# Computed elastic constant C12 and Debye temperature for crystals that contain silicon

This table collects calculated elastic constant C12 and Debye temperature for 17 crystals that contain silicon, obtained with MACE-MPA-0 in MACE. Unlike the other columns, the mean atomic mass is not calculated but taken from the formula.

```
crystal               C12 (GPa)  mean atomic mass (u)  elastic Debye temperature (K)
Si2C (I-4m2)                 61                  22.7                          703.6
Pd2SiGe (Pmm2)              113                  78.4                          296.5
Nb2Co2SiGe (P-4m2)          138                  67.4                          449.3
Co2NiRuSi8 (P4/mmm)         118                  41.9                          419.5
CrSi2 (P6_222)               84                  36.1                          757.9
Pd4SiGe (P-6)               133                  87.7                          307.4
Si5Sn3 (R3m)                 54                  62.1                          286.3
HfTiTa2Si4 (R3m)             51                  87.6                          367.1
Zr3Ta2Si3 (P6_3/mcm)        128                  90.0                          407.4
Si9Ge5 (R3m)                 50                  44.0                          436.4
VNiSi (half-Heusler)        137                  45.9                          462.6
Mg4HfSiO8 (F-43m)           112                  30.8                          572.5
Ti3Co3SiGe2 (P-62m)         119                  54.9                          454.9
Pd3Ru3Si2Ge (P-6)           155                  83.5                          347.5
Co3Pd2Si10 (C2/m)           131                  44.7                          429.0
TaNbSi2 (R-3m)               26                  82.5                          431.2
CoSi2 (fluorite)            170                  38.4                          547.6
```

The highest Debye temperature in the table belongs to CrSi2, at 757.9 K, and the lowest to Si5Sn3, at 286.3 K. The Debye temperature tends to fall as the mean atomic mass rises across the table.

Zr3Ta2Si3 and Si5Sn3 are one exception to this tendency: Zr3Ta2Si3 has the higher mean atomic mass (90.0 u against 62.1 u), yet its Debye temperature is higher (407.4 K against 286.3 K). Crystals that contain palladium, 4 in number, have a mean Debye temperature of 345.1 K, while the rest average 484.3 K.